Table of density of states near the Fermi level and volume per atom for crystals that contain titanium

The table below lists density of states near the Fermi level and volume per atom for 7 crystals that contain titanium, all calculated with PBEsol in VASP.

```
crystal     structure  DOS within 0.2 eV of the Fermi level (states/eV per atom)  volume per atom (Å³)
HfTiC2         P4/nmm                                                       0.15                  11.2
TiWC2            R-3m                                                       0.31                  10.0
TiNiSi2        P4/mmm                                                       0.48                  12.4
Zr2TiNiSi4         Pm                                                       0.54                  15.6
ZrTi2PtSi4         Pm                                                       0.58                  15.4
Ti2Ga2GeSn       P4mm                                                       0.65                  17.6
Ti4Al3Ru        Im-3m                                                       1.20                  15.3
```

A higher density of states near the Fermi level goes, on the whole, with a larger volume per atom. Compared with Zr2TiNiSi4, Ti4Al3Ru has a higher density of states near the Fermi level, 1.20 states/eV per atom against 0.54 states/eV per atom. Even so, its volume per atom of 15.3 Å³ is smaller than that of Zr2TiNiSi4, 15.6 Å³.